This table lists the electron affinity, ionisation energy and band gap of 16 films with (110) faces, which I calculated with PBE0@PBE in GPAW. The geometries were relaxed with PBEsol in a separate step before I ran these calculations.

| crystal | crystal structure | film | electron affinity (eV) | ionisation energy (eV) | band gap (eV) |
|---|---|---|---|---|---|
| SiS2(110) | I-42d | 11.4 Å | 3.6 | 7.872 | 4.3 |
| HfSiO4(110) | F-43m | 8.7 Å | 4.3 | 7.557 | 3.3 |
| CdS(110) | zinc blende | 4.2 Å | 3.2 | 6.982 | 3.8 |
| BaS(110) | rock salt | 6.8 Å | 1.6 | 4.504 | 2.9 |
| ZrHfO4(110) | I4_1/a | 7.1 Å | 1.1 | 7.388 | 6.3 |
| SiGeO4(110) | I4_1md | 4.3 Å | 4.6 | 10.434 | 5.8 |
| GaAlN2(110) | P4/mmm | 14.5 Å | 2.8 | 5.493 | 2.7 |
| MgO(110) | rock salt | 4.5 Å | 2.5 | 6.131 | 3.6 |
| BAs(110) | zinc blende | 6.8 Å | 4.1 | 5.975 | 1.8 |
| SiC(110) | zinc blende | 7.7 Å, H-capped | 2.4 | 6.100 | 3.7 |
| Ga5B2N7(110) | – | 11 Å, B at the surface | 4.2 | 7.476 | 3.3 |
| BN(110) | – | 8 Å, B at the surface | 3.3 | 7.894 | 4.6 |
| Y2Si2O7(110) | C2/m | 10.7 Å | 1.3 | 8.039 | 6.7 |
| SiGe(110) | zinc blende | 9.8 Å, H-capped | 2.9 | 5.184 | 2.3 |
| CsI(110) | CsCl type | 19.1 Å | 0.8 | 6.031 | 5.2 |
| C(110) | diamond | 7.5 Å, H-capped | 0.5 | 4.106 | 3.6 |

Of all the crystals here, SiGeO4(110) has the highest ionisation energy (10.434 eV) and C(110) the lowest ionisation energy (4.106 eV). I see a tendency for crystals with a larger band gap to have a higher ionisation energy too, with some exceptions. This does not hold for CsI(110) and HfSiO4(110): CsI(110) has the larger band gap of the two, 5.2 eV against 3.3 eV, and still the lower ionisation energy, 6.031 eV against 7.557 eV. C(110) and BAs(110) also go against the tendency. C(110) has the larger band gap (3.6 eV against 1.8 eV), yet its ionisation energy of 4.106 eV is lower than that of BAs(110), which is 5.975 eV. The 5 crystals that contain oxygen have a mean ionisation energy of 7.910 eV, the others one of 6.147 eV.